**Data set of crystals of space group Amm2 with density, formation energy and mean nearest-neighbour distance**

In this table, 11 crystals of space group Amm2 appear with their density, formation energy and mean nearest-neighbour distance. None of the numbers were measured. All were calculated with SevenNet-0 in SevenNet 0.13.0.

```
crystal      density (g/cm³)  formation energy (eV/atom)  mean nearest-neighbour distance (Å)
AuPd5Sn2                11.8                       -0.44                                2.805
Cu5AuSn2                10.2                       -0.01                                2.675
Nb3CoPd2Ge3              9.1                       -0.47                                2.525
In2Cu3Bi                 8.6                        0.14                                2.693
La2Pd4AsP3               7.9                       -1.00                                2.552
SrCaHf2O6                7.3                       -3.35                                2.164
BaSrZr2O6                5.5                       -3.25                                2.240
Sn15C                    5.5                        0.22                                2.713
KScRu2O6                 5.1                       -1.57                                2.051
LiLaTi2O6                4.7                       -3.07                                1.963
ScBN2                    3.6                       -1.11                                1.624
```

A higher density usually goes with a larger mean nearest-neighbour distance in this table, with some exceptions. One exception is Nb3CoPd2Ge3: its density is higher than that of Sn15C (9.1 g/cm³ against 5.5 g/cm³), yet its mean nearest-neighbour distance is smaller, at 2.525 Å against 2.713 Å.